Bulk modulus, Young's modulus and volume per atom across crystals that contain oxygen

This brief covers 9 crystals that contain oxygen. The bulk modulus, Young's modulus and volume per atom in the table come from my SevenNet-l3i5+D3(BJ) calculations in SevenNet. Unlike the other columns, the mean atomic mass follows from the formula alone.

| crystal | structure | bulk modulus (GPa) | Young's modulus (GPa) | volume per atom (Å³) | mean atomic mass (u) |
|---|---|---|---|---|---|
| LaYI2O2 | Imma | 30.54 | 45.9 | 24.918 | 86 |
| Bi3SbBr4O4 | I4mm | 37.36 | 55.2 | 20.438 | 94 |
| Zn2AlAgS2O2 | Fmm2 | 81.08 | 60.4 | 15.867 | 45 |
| Ge2SnO6 | C2 | 32.42 | 39.1 | 14.690 | 40 |
| Ca2HfSnO6 | P2_1/c | 161.12 | 216.4 | 12.650 | 47 |
| NaTi2BiO6 | P4mm | 74.24 | 91.2 | 12.386 | 42 |
| Hf2SiSnO8 | I-4m2 | 202.19 | 185.4 | 12.020 | 53 |
| Cr2CuAgO4 | C2/m | 138.78 | 99.2 | 11.721 | 42 |
| Sc2TaNbGe4O16 | C2 | 210.54 | 196.4 | 10.178 | 38 |

The largest volume per atom in the table belongs to LaYI2O2, at 24.918 Å³, and the smallest to Sc2TaNbGe4O16, at 10.178 Å³. I see a tendency for a higher bulk modulus to go with a smaller volume per atom. It is not without exceptions. Compare Bi3SbBr4O4 with Ge2SnO6: Bi3SbBr4O4 has the higher bulk modulus (37.36 GPa versus 32.42 GPa), but a volume per atom (20.438 Å³) that is larger than that of Ge2SnO6 (14.690 Å³).